# Table of computed electron affinity, minimum direct gap and surface energy for films that contain nitrogen

We report the electron affinity, minimum direct gap and surface energy of 18 films that contain nitrogen. Every value results from a calculation with PBE in ABINIT.

| crystal | crystal structure | film | electron affinity (eV) | minimum direct gap (eV) | surface energy (J/m²) |
|---|---|---|---|---|---|
| LiPN2(110) | I-42d | 4.8 Å | 2.8 | 2.86 | 1.8 |
| Sc2AlIn2N5(010) | Imm2 | 6.8 Å | 2.9 | 1.20 | 0.9 |
| AlGaB2N4(11-20) | P3m1 | 7.2 Å | 2.9 | 2.14 | 0.7 |
| Sc2AlN3(001) | I4/mmm | 19.6 Å | 3.0 | 0.17 | 0.9 |
| GaAl3N4(010) | Cm | 7.9 Å | 3.3 | 2.38 | 2.1 |
| ScN(001) | rock salt | 6.8 Å | 3.3 | 0.19 | 1.2 |
| Sc2InN3(10-10) | P-3m1 | 11.3 Å | 3.4 | 0.42 | 2.6 |
| AlGaPN(11-20) | R3m | 3.5 Å | 3.4 | 2.61 | 0.4 |
| AlGa2P2N(010) | Cm | 3.7 Å | 3.6 | 2.55 | 0.6 |
| AlBN2(11-20) | R3m | 4.3 Å | 3.7 | 1.05 | 1.6 |
| AlB2N3(100) | I-4m2 | 6.8 Å | 4.0 | 1.46 | 2.0 |
| B4AsPN2(11-20) | R3m | 5.9 Å | 4.2 | 0.86 | -0.7 |
| InN(110) | zinc blende | 3.6 Å | 4.3 | 1.18 | 1.0 |
| AlGaIn2N4(010) | Cm | 6.7 Å | 4.4 | 1.06 | 1.4 |
| GaN(001) | rock salt | 8.5 Å | 4.4 | 1.60 | 0.8 |
| GaInN2(11-20) | P3m1 | 10.2 Å | 4.7 | 0.73 | 1.2 |
| Si2GeN4(010) | P2_1/m | 7.5 Å | 4.8 | 0.98 | 2.4 |
| TaNO(001) | P2_1/c | 10.3 Å | 5.0 | 1.90 | 1.6 |

We find no clear trend linking the electron affinity to the minimum direct gap across these crystals. The minimum direct gap ranges from 0.17 eV for Sc2AlN3(001) to 2.86 eV for LiPN2(110). We split the table into the 4 crystals that contain scandium and the others. Their mean minimum direct gap is 0.49 eV and 1.67 eV, respectively.